Using UPET with PET-OMat-S, I obtained minimum optical phonon frequency, mean nearest-neighbour distance, maximum zone-centre phonon frequency without LO shift and density for 8 crystals of space group Cm. These are listed in the table.

```
crystal      min. optical phonon at Γ (cm⁻¹)  mean nearest-neighbour distance (Å)  max. phonon at Γ, no LO shift (cm⁻¹)  density (g/cm³)
Y2GaBN4                                54.83                                 1.75                                1630.7              4.0
Si7C5                                  88.68                                 1.78                                1478.2              2.8
Ti2BiSbO6                              37.63                                 1.99                                 675.5              6.2
Ti2InCN2                              100.40                                 2.14                                 652.6              6.3
Y3Sc4N7                                90.91                                 2.28                                 592.8              5.0
Ta4Co6CuAg                            −66.86                                 2.50                                 376.3             12.8
VW4Si7Ge3                              96.10                                 2.60                                 397.7              9.5
TaNb3Bi2As2                            76.10                                 2.69                                 268.4             10.4
```

The minimum optical phonon frequency and the density do not appear to be related in any clear way here. The highest minimum optical phonon frequency in the table belongs to Ti2InCN2 (100.40 cm⁻¹), the lowest to Ta4Co6CuAg (−66.86 cm⁻¹).

Any frequency below zero in the following table stands for an imaginary phonon mode. When I find one, I conclude that the structure is not stable in this form.